The formation energy, bulk modulus and maximum zone-centre phonon frequency without LO shift of 10 crystals of four elements are listed in the table below. All values were calculated at the MACE-MPA-0 level with MACE.

| crystal | structure | formation energy (eV/atom) | bulk modulus (GPa) | max. phonon at Γ, no LO shift (cm⁻¹) |
|---|---|---|---|---|
| ScAlCu2O4 | P-3m1 | -2.2870 | 135.6 | 727.25 |
| ScInSeO2 | P2/m | -1.8259 | 74.9 | 582.73 |
| Ga2CuAuO4 | P-6m2 | -1.3720 | 126.9 | 638.15 |
| Al4Ni2PtIr | Pmm2 | -0.7857 | 193.8 | 330.25 |
| Zr2Ti2MoC5 | R3m | -0.6491 | 256.3 | 648.98 |
| FeCo2WP2 | Pmc2_1 | -0.4929 | 214.6 | 421.30 |
| La2GaNi8Cu | P-6m2 | -0.3442 | 125.6 | 276.46 |
| GaIn5Sb3As3 | Cm | -0.1661 | 45.1 | 203.65 |
| TiFeNiRe | P4mm | -0.0485 | 182.1 | 222.53 |
| Ga2B2Sb3P | R3m | 0.1310 | 70.5 | 462.72 |

In most cases, the maximum zone-centre phonon frequency without LO shift is lower where the formation energy is higher. Contrary to this tendency, Ga2B2Sb3P has a higher formation energy than La2GaNi8Cu (0.1310 eV/atom against -0.3442 eV/atom), while its maximum zone-centre phonon frequency without LO shift is higher (462.72 cm⁻¹ against 276.46 cm⁻¹). The lowest maximum zone-centre phonon frequency without LO shift is obtained for GaIn5Sb3As3, with 203.65 cm⁻¹, and the highest for ScAlCu2O4, with 727.25 cm⁻¹. For the 3 crystals that contain oxygen, the maximum zone-centre phonon frequency without LO shift averages 649.38 cm⁻¹, against 366.56 cm⁻¹ for all other entries.